**Computed maximum shift of a host atom and gap between filled and empty levels for a set of point defects in crystals that contain selenium**

Every value in the table below is a calculated one: VASP was used with rev-vdW-DF2 to obtain the maximum shift of a host atom and gap between filled and empty levels of 15 point defects in crystals that contain selenium.

| crystal | crystal structure | defect | max. shift of a host atom (Å) | gap between filled and empty levels (eV) |
|---|---|---|---|---|
| WMoTe2Se2 | P-6m2 | Se-on-Te antisite, cell of 24 atoms | 0.042 | 0.483 |
| WMo3Te3Se5 | P3m1 | H interstitial, cell of 37 atoms | 0.082 | 0.000 |
| WSe2 | P6_3/mmc | W vacancy, −4.5% biaxial strain in the (0001) plane, cell of 23 atoms | 0.099 | 0.000 |
| Mo4Te6SeS | P3m1 | S-on-Te antisite (site 4 of 6), cell of 36 atoms | 0.103 | 0.000 |
| Mo2Te3Se | P-3m1 | O interstitial, cell of 37 atoms | 0.125 | 0.130 |
| WMoTe3Se | P3m1 | Mo-on-Se antisite, cell of 24 atoms | 0.130 | 0.000 |
| GeSb2Se4 | R3m | Ge-on-Se antisite (next to 3 Ge), cell of 28 atoms | 0.139 | 0.000 |
| MoSeS | P-3m1 | S-on-Mo antisite (next to 6 Se), cell of 36 atoms | 0.217 | 0.000 |
| Ge2SeS | Pmn2_1 | Ge-on-Se antisite, cell of 32 atoms | 0.267 | 0.131 |
| WMoSe4 | P-6m2 | Se interstitial, cell of 25 atoms | 0.337 | 0.000 |
| WMoTe2SeS | P3m1 | S vacancy (next to 3 Mo), cell of 35 atoms | 0.382 | 0.000 |
| GeBi2Se4 | R3m | Ge interstitial, cell of 29 atoms | 0.488 | 0.000 |
| Sn2SeS3 | Cm | Se vacancy (site 2 of 2), cell of 23 atoms | 0.666 | 0.525 |
| Sb2Te2Se | P-1 | Sb interstitial, cell of 31 atoms | 1.058 | 0.000 |
| W4Se7S | P3m1 | S interstitial, cell of 37 atoms | 1.499 | 0.520 |

There is no obvious tendency connecting maximum shift of a host atom and gap between filled and empty levels in this table, so one cannot be used to guess the other. The maximum shift of a host atom ranges from 0.042 Å for the Se-on-Te antisite in WMoTe2Se2 up to 1.499 Å for the S interstitial in W4Se7S. It helps to split the table in two. Of the crystals, 8 contain molybdenum, and their mean maximum shift of a host atom is 0.177 Å, whereas the other crystals have a mean of 0.602 Å.